# Calculated maximum zone-centre phonon frequency without LO shift, volume per atom and density for crystals that contain nickel

The following 10 crystals that contain nickel were calculated with SevenNet-0 in SevenNet. The table gives their maximum zone-centre phonon frequency without LO shift, volume per atom and density. Mean atomic masses are taken from the chemical formulas, not from the calculations.

```
crystal             max. phonon at Γ, no LO shift (cm⁻¹)  mean atomic mass (u)  volume per atom (Å³)  density (g/cm³)
CoNi3W8 (Pm-3m)                                      248                142.14                15.896            14.85
Fe2NiPt3 (P2/m)                                      188                125.94                13.745            15.21
Co2NiPdPt2 (C2/m)                                    205                112.19                13.447            13.85
NiPtMo2 (Pmm2)                                       201                111.42                14.501            12.76
NiAg (CsCl type)                                     198                 83.28                13.993             9.88
Fe4Ni3Pt (C2/m)                                      249                 74.32                11.796            10.46
NiRuSiGe (Pm)                                        345                 65.12                13.742             7.87
NiPdSi2 (P2_1/m)                                     349                 55.32                13.738             6.69
Ba2NiMoO6 (Fm-3m)                                    749                 52.53                13.660             6.39
Al6CoNi3Rh2 (Pmm2)                                   359                 50.23                12.577             6.63
```

There is an inverse tendency: where the maximum zone-centre phonon frequency without LO shift is higher, the density is usually lower. One exception is CoNi3W8 compared with NiAg. Its maximum zone-centre phonon frequency without LO shift of 248 cm⁻¹ exceeds the 198 cm⁻¹ of NiAg, while its density of 14.85 g/cm³ is higher than the 9.88 g/cm³ of NiAg. Of the crystals listed, 4 contain platinum. Their mean maximum zone-centre phonon frequency without LO shift is 211 cm⁻¹, while the others average 375 cm⁻¹. For CoNi3W8 and Fe4Ni3Pt, the maximum zone-centre phonon frequency without LO shift hardly differs (248 cm⁻¹ against 249 cm⁻¹), whereas the density differs markedly (14.85 g/cm³ against 10.46 g/cm³).